### Films that contain niobium: work function and mean nearest-neighbour distance

The data set covers 13 films that contain niobium. For each of them the table gives the work function and mean nearest-neighbour distance, calculated with LDA in VASP 6.6.1.

| crystal | crystal structure | film | work function (eV) | mean nearest-neighbour distance (Å) |
|---|---|---|---|---|
| Nb2AlN3(11-20) | – | 9 Å, Al at the surface | 3.782 | 2.08 |
| TaNbC2(110) | P4/mmm | 6.6 Å | 3.788 | 2.14 |
| Ba2TiNbS6(10-10) | P-3m1 | 5.8 Å | 3.923 | 2.55 |
| NbAlN2(11-20) | R-3m | 4.3 Å | 4.152 | 2.03 |
| Ta3Nb2N5(11-20) | – | 7 Å, Nb at the surface | 4.285 | 2.12 |
| NbN(11-20) | – | 9 Å, Nb at the surface | 4.345 | 2.13 |
| Ta2NbCN2(010) | Amm2 | 13.7 Å | 4.680 | 2.05 |
| NbWMo(010) | Fmm2 | 4.5 Å | 4.765 | 2.58 |
| TiTaNbMo3(010) | Cmm2 | 4.5 Å | 4.778 | 2.56 |
| Nb2AsP(010) | Imm2 | 6.8 Å | 4.844 | 2.48 |
| NbW(010) | Cmmm | 9.0 Å | 4.854 | 2.70 |
| TaNbAsP(100) | Imm2 | 10.0 Å | 4.859 | 2.48 |
| Zr2NbB6(11-20) | – | 9 Å, Nb at the surface | 5.048 | 2.00 |

I could not find a clear link between the mean nearest-neighbour distance and the work function in these data. I find the largest mean nearest-neighbour distance for NbW(010) (2.70 Å) and the smallest mean nearest-neighbour distance for Zr2NbB6(11-20) (2.00 Å). For Ba2TiNbS6(10-10) I get a mean nearest-neighbour distance of 2.55 Å and for TiTaNbMo3(010) one of 2.56 Å, nearly the same. The work function, however, is 3.923 eV for Ba2TiNbS6(10-10) and 4.778 eV for TiTaNbMo3(010).